# Data on effective hole mass and mean nearest-neighbour distance for single layers

Calculations with PBE in CP2K give the effective hole mass and mean nearest-neighbour distance of 6 single layers, collected in the table.

```
crystal     hole mass (mₑ)  mean nearest-neighbour distance (Å)
V2MoO8                 6.6                                 1.73
TaVMoO8                5.2                                 1.77
Ga4N3Cl3               2.3                                 1.98
HfSe2                  0.2                                 2.69
Sc2TeSe2               0.3                                 2.75
InBi2SbTe6             0.6                                 3.06
```

The largest mean nearest-neighbour distance belongs to InBi2SbTe6 (3.06 Å), the smallest to V2MoO8 (1.73 Å). Crystals with a larger mean nearest-neighbour distance tend to have a smaller effective hole mass. The trend does not hold for InBi2SbTe6 and HfSe2. Although the mean nearest-neighbour distance of InBi2SbTe6 is larger (3.06 Å versus 2.69 Å), its effective hole mass, 0.6 mₑ, is larger than that of HfSe2, 0.2 mₑ.